# Table of Young's modulus and bulk modulus for crystals of four elements

For 17 crystals of four elements, the table gives the Young's modulus and bulk modulus as calculated with PBEsol in VASP.

```
crystal,structure,Young's modulus (GPa),bulk modulus (GPa)
RbKPtI6,F-43m,15,13.34
CsSrBr2Cl,Pm,18,17.18
CsKMgSe2,P-4m2,24,25.33
MgMnTeSe,Pmm2,34,45.47
KMnAgS2,I-4m2,36,34.09
ZnHgTeS,P3m1,39,49.79
Ag2HgSiTe4,I-42m,40,48.48
Ba2BrClF2,P2_1/m,52,45.53
Ca6As2PI3,C2/m,54,34.78
Al4GaAs2P3,R3m,112,80.41
ZnBe3Se2S2,R3m,120,82.04
Y2AsPO8,I-4m2,157,141.34
PdPt2IrSi4,Pm,221,203.36
ZrHfSi2S2,Imma,231,142.54
Al4NiIr2Ru,Pmmm,311,221.62
Ta2WMoP4,Pmm2,351,230.52
TiMo2CN2,P-6m2,579,345.61
```

The Young's modulus and the bulk modulus tend to increase together across the table. The tendency does not hold for Ca6As2PI3 and ZnHgTeS: the Young's modulus of Ca6As2PI3 is higher (54 GPa against 39 GPa), but its bulk modulus, 34.78 GPa, is lower than that of ZnHgTeS, 49.79 GPa. In the table, the highest Young's modulus belongs to TiMo2CN2 (579 GPa) and the lowest Young's modulus to RbKPtI6 (15 GPa). Some of these crystals exist only on paper, and calculations of this kind cannot show whether all of them can be made.